Formation energy, mean nearest-neighbour distance and density of crystals of two elements

We calculated the formation energy, mean nearest-neighbour distance and density of 7 crystals of two elements. The method was PBE+D3(BJ)+SOC, and the program was VASP.

<table>
<tr><th>crystal</th><th>structure</th><th>formation energy (eV/atom)</th><th>mean nearest-neighbour distance (Å)</th><th>density (g/cm³)</th></tr>
<tr><td>AgBr</td><td>rock salt</td><td>-0.440</td><td>2.8638</td><td>6.64</td></tr>
<tr><td>AgI</td><td>rock salt</td><td>-0.369</td><td>3.0156</td><td>7.11</td></tr>
<tr><td>LiPb</td><td>WC type</td><td>-0.244</td><td>2.9855</td><td>7.87</td></tr>
<tr><td>HgPb</td><td>WC type</td><td>-0.010</td><td>3.3140</td><td>12.38</td></tr>
<tr><td>MgPb</td><td>WC type</td><td>-0.004</td><td>3.2331</td><td>7.41</td></tr>
<tr><td>CdPb</td><td>WC type</td><td>0.076</td><td>3.3095</td><td>9.93</td></tr>
<tr><td>ZnPb</td><td>WC type</td><td>0.250</td><td>3.0170</td><td>9.38</td></tr>
</table>

The mean nearest-neighbour distance is largest for HgPb (3.3140 Å) and smallest for AgBr (2.8638 Å). The table shows a trend. When the density is higher, the mean nearest-neighbour distance is mostly larger too. AgI and LiPb are a counterexample. With 7.87 g/cm³ against 7.11 g/cm³, LiPb has the higher density. But its mean nearest-neighbour distance is smaller: 2.9855 Å, against 3.0156 Å for AgI.